Table of Fermi velocity and maximum atomic spin moment, calculated with LDA in the unnamed code, covering 8 crystals that contain titanium.

```
crystal             mean Fermi velocity (×10⁵ m/s)  max. spin moment of an atom (μB)
TiAl2Ni (Heusler)                              2.1                               0.0
CsTiSeO (Pmm2)                                 2.1                               0.4
RbTiSeS (Pmm2)                                 1.3                               0.7
KTiSeS (Pmm2)                                  1.3                               0.7
TiCo3 (Cu3Au type)                             2.4                               0.0
TiCrC2 (P4/mmm)                                3.6                               0.0
CsTiSeS (Pmm2)                                 1.4                               0.6
CsTiTeSe (Pmm2)                                1.3                               0.8
```

In crystals whose Fermi velocity is higher, the maximum atomic spin moment is mostly smaller. Taking only the 5 crystals that contain selenium gives a mean Fermi velocity of 1.5 ×10⁵ m/s. All other entries give 2.7 ×10⁵ m/s.